### The outward shift of the neighbours, defect formation energy and maximum shift of a host atom of point defects in crystals that contain titanium compared

Consider the 10 point defects in crystals that contain titanium in the table below, whose outward shift of the neighbours, defect formation energy and maximum shift of a host atom have been obtained from PET-OMat-S calculations run in UPET.

\begin{tabular}{lrrrrr}
\hline
crystal & crystal structure & defect & mean outward shift of neighbours (Å) & defect formation energy (eV) & max. shift of a host atom (Å) \\
\hline
Ti3CN2 & P-3m1 & N-on-C antisite, cell of 24 atoms & 0.0 & -1.718 & 0.011 \\
TiTaNbC3 & I4mm & Ti-on-Nb antisite, cell of 30 atoms & 0.0 & -0.878 & 0.031 \\
TiAl3 & C2/m & Ti-on-Al antisite (next to 7 Al and 5 Ti), cell of 24 atoms & 0.0 & -0.361 & 0.052 \\
Hf2TiCN2 & P3m1 & Hf-on-Ti antisite (next to 6 N), cell of 36 atoms & 0.0 & -0.260 & 0.047 \\
TiNbB4 & P6/mmm & Nb-on-Ti antisite, cell of 54 atoms & 0.0 & 1.147 & 0.028 \\
NaTi2O4 & spinel & Na vacancy, cell of 27 atoms & 0.0 & 1.586 & 0.064 \\
TiTa2NbCo8 & P3m1 & Co vacancy (site 3 of 4), cell of 35 atoms & -0.1 & 1.825 & 0.110 \\
Hf3TiN4 & Pm-3m & Hf vacancy, cell of 31 atoms & 0.0 & 2.613 & 0.086 \\
SrCaTi2O6 & I-42m & Ti-on-Sr antisite, cell of 40 atoms & -0.1 & 3.433 & 0.487 \\
ZrTiN2 & P-6m2 & Ti vacancy, cell of 35 atoms & 0.1 & 4.248 & 0.145 \\
\hline
\end{tabular}

The defect formation energy and the maximum shift of a host atom tend to rise together: where the defect formation energy is higher, the maximum shift of a host atom is usually larger too. A case that runs against it is the Nb-on-Ti antisite in TiNbB4, whose defect formation energy of 1.147 eV exceeds the -0.361 eV of the Ti-on-Al antisite in TiAl3, while its maximum shift of a host atom of 0.028 Å is smaller than the value for the Ti-on-Al antisite in TiAl3, 0.052 Å. Of all the crystals in the table, the Ti-on-Sr antisite in SrCaTi2O6 has the largest maximum shift of a host atom, 0.487 Å, and the N-on-C antisite in Ti3CN2 the smallest, 0.011 Å. The defect energies are for neutral defects, with atoms exchanged with the pure elements.